### Table of formation energy and volume per atom for crystals of space group P3m1 that contain arsenic

VASP 6.6.1 was used with PBE to calculate formation energy and volume per atom. The calculations cover 15 crystals of space group P3m1 that contain arsenic. The table below gives the results. The mean atomic mass is not a calculated result. It follows directly from the chemical formula.

```
crystal       formation energy (eV/atom)  mean atomic mass (u)  volume per atom (Å³)
In3B3AsP5                          0.172                  50.6                  18.9
Li3Ag3SbAs                        −0.322                  67.6                  19.3
Al2GaBAs4                         −0.165                  54.3                  21.2
Ho2CrAs2                          −0.869                 106.3                  21.6
GaInBAs3                           0.069                  70.0                  22.3
In6SbAsP2N2                        0.099                  81.3                  24.7
Ga4In4As5P3                       −0.256                  75.4                  25.5
GaIn2AsP2                         −0.273                  72.7                  25.6
AlGa2SbAs2                        −0.288                  73.0                  25.8
Al4Ga2Sb4AsP                      −0.233                  70.0                  27.3
AlIn5As6                          −0.265                  87.6                  28.6
GaIn5As6                          −0.235                  91.1                  28.7
In2SbAs                           −0.149                 106.6                  33.0
In4Sb3As                          −0.127                 112.4                  34.8
Cs3SbAsBr9                        −1.247                  93.9                  39.1
```

Knowing the formation energy of a crystal in this table says little about its mean atomic mass. For In3B3AsP5, the formation energy is 0.172 eV/atom. No other crystal in the table reaches this value. At the other end, Cs3SbAsBr9 has the lowest formation energy, −1.247 eV/atom. Calculations with PBE usually overestimate volumes slightly. The corresponding densities are slightly lower than measured.